For 7 crystals of space group P2/m that contain molybdenum, the lattice parameter c and lattice parameter b were calculated with revPBE using SIESTA 5.4.2, and the results are collected in the table below. Unlike the other columns, the mean atomic mass requires no calculation, as it is fixed by the formula.

| crystal | mean atomic mass (u) | c (Å) | b (Å) |
|---|---|---|---|
| NbVMo2 | 83.9 | 5.2634 | 4.432 |
| TaWMo2 | 139.2 | 5.3341 | 4.517 |
| NbWMo2 | 117.2 | 5.3378 | 4.524 |
| TiNbMo2 | 83.2 | 5.3503 | 4.455 |
| TaNbMo2 | 116.4 | 5.3913 | 4.518 |
| ScVMo2 | 71.9 | 5.4508 | 4.377 |
| HfWMo2N4 | 76.3 | 5.8035 | 2.938 |

The mean atomic mass and the lattice parameter c broadly move in opposite directions: crystals with a higher mean atomic mass mostly show a smaller lattice parameter c. For NbWMo2 and NbVMo2 the pattern is reversed: NbWMo2 has the higher mean atomic mass (117.2 u vs 83.9 u) but the larger lattice parameter c (5.3378 Å vs 5.2634 Å). The lattice parameter c ranges from 5.2634 Å for NbVMo2 to 5.8035 Å for HfWMo2N4.